The table below lists the distance to the site's neighbours and change in volume per atom of 19 point defects in crystals that contain sulfur, calculated with PBEsol in GPAW.

\begin{tabular}{lrrrr}
\hline
crystal & crystal structure & defect & mean distance to neighbours (Å) & change in volume (\%) \\
\hline
Pb4SeS3 & Pmmm & Sb-doped, cell of 32 atoms & 3.043 & 0.4 \\
PbS2 & I4/mcm & As-doped, cell of 24 atoms & 2.245 & 0.5 \\
Pb4Se3S & Pm-3m & In-doped, cell of 32 atoms & 2.944 & -0.9 \\
AlAgS2 & P3m1 & 25\% P & 2.563 & -0.6 \\
Zr2Sn2Se3S5 & Cm & P-doped, cell of 24 atoms & 2.593 & -1.0 \\
MgCdTeS & R3m & Ga-doped, cell of 28 atoms & 2.515 & -0.2 \\
SnS2 & Fd-3m & Ti-doped, cell of 24 atoms & 2.455 & -1.9 \\
Zn6TeSeS4 & P3m1 & Sb-doped, cell of 36 atoms & 2.825 & 2.0 \\
MgZnCdS3 & P3m1 & Te-doped, cell of 24 atoms & 2.763 & 3.7 \\
Cd2HgSe2S & Imm2 & Ga-doped, cell of 30 atoms & 2.419 & -0.7 \\
Cs2S3 & Cmc2\_1 & 8.33\% As & 2.187 & 2.7 \\
MgZn2CdS4 & R3m & In-doped, cell of 32 atoms & 2.565 & 2.7 \\
Zn2CdSeS2 & P3m1 & Al-doped, cell of 24 atoms & 2.371 & -0.4 \\
K6ZnS4 & P6\_3mc & 12.5\% As & 2.470 & 2.3 \\
SnPbTeS & R3m & Bi-doped, cell of 28 atoms & 3.007 & 0.5 \\
AgPTeS & Cc & 25\% As & 2.371 & -3.6 \\
SnSbPS6 & R3 & Pb-doped, cell of 36 atoms & 2.862 & 0.0 \\
Zn5SeS4 & R3m & In-doped, cell of 40 atoms & 2.601 & 2.2 \\
CuInS2 & I-42d & 12.5\% Si & 2.209 & -1.3 \\
\hline
\end{tabular}

The change in volume per atom ranges from -3.6 % for AgPTeS with 25% As to 3.7 % for Te-doped MgZnCdS3. For these crystals, knowing the change in volume per atom gives little indication of the distance to the site's neighbours.